**Copper-doped crystals: distance to the site's neighbours and substitution energy**

The table lists the distance to the site's neighbours and substitution energy of 13 copper-doped crystals, calculated with MACE-MPA-0 in MACE.

| crystal | crystal structure | defect | mean distance to neighbours (Å) | substitution energy (eV) |
|---|---|---|---|---|
| Ga5Ni | I4/mcm | Cu-doped, cell of 24 atoms | 2.638 | 0.973 |
| CoNiSi4 | P4/mmm | Cu-doped, cell of 24 atoms | 2.416 | 1.962 |
| ZnS | R3m | Cu-doped, cell of 30 atoms | 2.319 | 1.535 |
| ZnSnO3 | R-3 | Cu-doped, cell of 40 atoms | 2.174 | 2.333 |
| ZnAl2O4 | Cmcm | Cu-doped, cell of 42 atoms | 2.193 | 2.048 |
| MgZnO2 | P3m1 | Cu-doped, cell of 32 atoms | 2.024 | 2.144 |
| MnCoSb | half-Heusler | Cu-doped, cell of 24 atoms | 2.619 | 0.405 |
| BaPtSb | P-6m2 | Cu-doped, cell of 24 atoms | 2.624 | 0.770 |
| V3Co | Pm-3n | Cu-doped, cell of 32 atoms | 2.649 | 1.174 |
| ZrHfO4 | I4_1/a | Cu-doped, cell of 24 atoms | 1.960 | 10.773 |
| PbF2 | Immm | Cu-doped, +1.6% biaxial strain in the (110) plane, cell of 24 atoms | 2.513 | 3.393 |
| Ge3N4 | P6_3/m | Cu-doped, cell of 42 atoms | 1.923 | 4.097 |
| Fe6NiPt | Fm-3m | Cu-doped, cell of 32 atoms | 2.615 | 0.194 |

The substitution energy ranges from 0.194 eV for Cu-doped Fe6NiPt to 10.773 eV for Cu-doped ZrHfO4. Crystals with a higher substitution energy tend to have a smaller distance to the site's neighbours.

Compared with Cu-doped Fe6NiPt, Cu-doped V3Co has a higher substitution energy (1.174 eV against 0.194 eV), while its distance to the site's neighbours is larger (2.649 Å against 2.615 Å). Mean substitution energy: 4.325 eV for the 4 crystals that contain oxygen, 1.611 eV for the rest. Defects are treated in the neutral charge state. Formation energies are given relative to the pure elements as reservoirs.